Table of densities of states near the Fermi level for crystals with the Heusler structure

The following table covers 9 crystals with the Heusler structure and gives their densities of states near the Fermi level as calculated with LDA in SIESTA 5.4.2. Before these runs, PBEsol relaxes each crystal structure. The formula alone sets the mean atomic mass, so this column is not a calculated result.

| crystal | DOS within 0.2 eV of the Fermi level (states/eV per atom) | mean atomic mass (u) |
|---|---|---|
| TaGaNi2 | 0.55 | 92 |
| Ni2CuW | 0.87 | 91 |
| NbGaNi2 | 0.61 | 70 |
| TiFe2Sn | 0.28 | 70 |
| Ni2CuMo | 1.06 | 69 |
| LiAg2P | 0.12 | 63 |
| GaNi2Cu | 0.58 | 63 |
| MnFe2Si | 1.02 | 49 |
| Al2CoCu | 0.51 | 44 |

Ni2CuMo has the highest density of states near the Fermi level in the table, at 1.06 states/eV per atom, and LiAg2P the lowest, at 0.12 states/eV per atom. The table shows no clear relation between the mean atomic mass and the density of states near the Fermi level. The mean atomic mass hardly separates TiFe2Sn (70 u) from Ni2CuMo (69 u), while the density of states near the Fermi level does: 0.28 states/eV per atom against 1.06 states/eV per atom.